Calculated formation energy, minimum optical phonon frequency and volume per atom for crystals with the Heusler structure

Here we have 11 crystals with the Heusler structure, and for each of them the formation energy, minimum optical phonon frequency and volume per atom as calculated with PET-OMat-S. The calculations were run in UPET.

```
crystal	formation energy (eV/atom)	min. optical phonon at Γ (cm⁻¹)	volume per atom (Å³)
CrCo2Si	-0.305	231	11.20
Ti2VPt	-0.514	181	15.18
Ti2RuRe	-0.564	169	14.89
AlCo2Ag	0.084	167	13.01
Ni2AuSn	-0.119	128	14.82
Ti2AlRu	-0.437	115	15.41
Zr2HfAl	-0.090	111	20.97
NiPt2Ru	0.221	95	14.44
LiGa2Sn	-0.090	84	21.06
NaSrIn2	-0.266	56	30.33
Hf2TiMo	0.055	-54	18.98
```

There is an inverse tendency here: a larger volume per atom usually comes with a lower minimum optical phonon frequency. Ti2VPt does not fit this tendency: its volume per atom is larger than that of NiPt2Ru (15.18 Å³ against 14.44 Å³), yet its minimum optical phonon frequency is higher (181 cm⁻¹ against 95 cm⁻¹). A second exception concerns LiGa2Sn and Hf2TiMo. LiGa2Sn has the larger volume per atom, 21.06 Å³ against 18.98 Å³, yet its minimum optical phonon frequency is higher than that of Hf2TiMo, 84 cm⁻¹ against -54 cm⁻¹. No crystal in the table exceeds NaSrIn2 in volume per atom, which reaches 30.33 Å³ there, and none falls below CrCo2Si, at 11.20 Å³. If we look down the frequency column and find a negative number, we should take it as an imaginary frequency. That is the sign that the structure would not remain stable in this arrangement.